Below are the electron affinity, ionisation energy and minimum direct gap of 14 films with (110) faces. They were calculated, not measured. The method was PBE+D3(BJ), and the program was Quantum ESPRESSO. Structures were not relaxed in this step. They had been relaxed beforehand with PBE.

```
crystal,crystal structure,film,electron affinity (eV),ionisation energy (eV),minimum direct gap (eV)
Na2Ag4Te3(110),–,"8 Å, Ag at the surface",4.9,5.26,0.4
K4Na2Te3(110),–,"8 Å, K at the surface",1.8,3.55,1.8
SiC(110),zinc blende,"7.7 Å, H-capped",3.0,5.11,2.2
RbNaHI(110),P4mm,6.1 Å,1.4,4.58,3.2
SnO2(110),I-42d,10.3 Å,6.1,7.80,1.7
MgO(110),rock salt,10.5 Å,2.6,4.66,2.1
Na2Te(110),–,"8 Å, Na at the surface",2.7,4.56,2.0
Ge2N2O(110),–,"9 Å, N at the surface",5.1,6.81,1.9
CdO(110),zinc blende,10.9 Å,5.2,5.67,0.5
NaCl(110),rock salt,8.1 Å,2.0,6.36,4.3
CsI(110),CsCl type,16.5 Å,1.6,4.95,3.3
Na2Li4Te3(110),–,"8 Å, Li at the surface",2.9,4.99,2.2
Ge6Sb2N4O3(110),–,"9 Å, Sb at the surface",4.4,4.81,1.0
Sn2H(110),–,"9 Å, H-capped, H at the surface",4.3,4.57,0.3
```

Crystals with a larger electron affinity mostly have a smaller minimum direct gap. SiC(110) does not fit this pattern when set beside K4Na2Te3(110). Its electron affinity is larger, 3.0 eV against 1.8 eV. Its minimum direct gap is larger, 2.2 eV against 1.8 eV. The minimum direct gap ranges from 0.3 eV for Sn2H(110) to 4.3 eV for NaCl(110).